We calculated the maximum shift of a host atom, outward shift of the neighbours and defect formation energy of 11 point defects in crystals that contain molybdenum with PET-OMat-S, using UPET, and collected the results in the table below.

```json
[
  {"crystal": "TiMo3CN3", "crystal structure": "P3m1", "defect": "Ti-on-Mo antisite (site 3 of 3), cell of 32 atoms", "max. shift of a host atom (Å)": 0.017, "mean outward shift of neighbours (Å)": -0.003, "defect formation energy (eV)": -1.7},
  {"crystal": "WMo3", "crystal structure": "P4/mmm", "defect": "Mo-on-W antisite, cell of 32 atoms", "max. shift of a host atom (Å)": 0.002, "mean outward shift of neighbours (Å)": -0.002, "defect formation energy (eV)": 0.0},
  {"crystal": "Al10WMo", "crystal structure": "P312", "defect": "Mo-on-Al antisite (site 2 of 5), cell of 36 atoms", "max. shift of a host atom (Å)": 0.068, "mean outward shift of neighbours (Å)": 0.003, "defect formation energy (eV)": 0.7},
  {"crystal": "NbMo3N4", "crystal structure": "P-6m2", "defect": "Mo vacancy (site 2 of 2), cell of 31 atoms", "max. shift of a host atom (Å)": 0.144, "mean outward shift of neighbours (Å)": 0.025, "defect formation energy (eV)": 0.7},
  {"crystal": "GaMo2C", "crystal structure": "P6_3/mmc", "defect": "Mo vacancy, cell of 31 atoms", "max. shift of a host atom (Å)": 0.094, "mean outward shift of neighbours (Å)": -0.088, "defect formation energy (eV)": 1.2},
  {"crystal": "TiAlMoC", "crystal structure": "P-6m2", "defect": "Al-on-Mo antisite, cell of 32 atoms", "max. shift of a host atom (Å)": 0.032, "mean outward shift of neighbours (Å)": 0.009, "defect formation energy (eV)": 1.3},
  {"crystal": "W2Mo2Si5Ge3", "crystal structure": "Pm", "defect": "Ge vacancy (next to 2 Ge, 1 Mo, 3 Si and 4 W), cell of 23 atoms", "max. shift of a host atom (Å)": 0.191, "mean outward shift of neighbours (Å)": -0.036, "defect formation energy (eV)": 1.4},
  {"crystal": "TaNb2Al12Mo", "crystal structure": "Pmmm", "defect": "Al vacancy (site 3 of 6), cell of 31 atoms", "max. shift of a host atom (Å)": 0.123, "mean outward shift of neighbours (Å)": -0.047, "defect formation energy (eV)": 1.6},
  {"crystal": "TiMo", "crystal structure": "CsCl type", "defect": "Mo vacancy, cell of 31 atoms", "max. shift of a host atom (Å)": 0.082, "mean outward shift of neighbours (Å)": -0.016, "defect formation energy (eV)": 1.7},
  {"crystal": "Ag3Ir3W4Mo2", "crystal structure": "Pm", "defect": "Mo vacancy (next to 4 Ag, 4 Ir, 1 Mo and 3 W), cell of 23 atoms", "max. shift of a host atom (Å)": 0.125, "mean outward shift of neighbours (Å)": -0.017, "defect formation energy (eV)": 1.7},
  {"crystal": "ZrMoN2", "crystal structure": "P-6", "defect": "Zr vacancy (3-fold site), cell of 35 atoms", "max. shift of a host atom (Å)": 0.155, "mean outward shift of neighbours (Å)": 0.008, "defect formation energy (eV)": 3.5}
]
```

For this set of crystals, knowing the defect formation energy tells us little about the outward shift of the neighbours. Looking at the outward shift of the neighbours, the Mo vacancy in NbMo3N4 comes out on top with 0.025 Å, and the Mo vacancy in GaMo2C comes last with -0.088 Å. Among the 3 crystals that contain nitrogen, the mean outward shift of the neighbours comes to 0.010 Å. The other crystals reach a mean of -0.024 Å.

These are neutral defects, and the energies refer to exchange of atoms with the pure elements.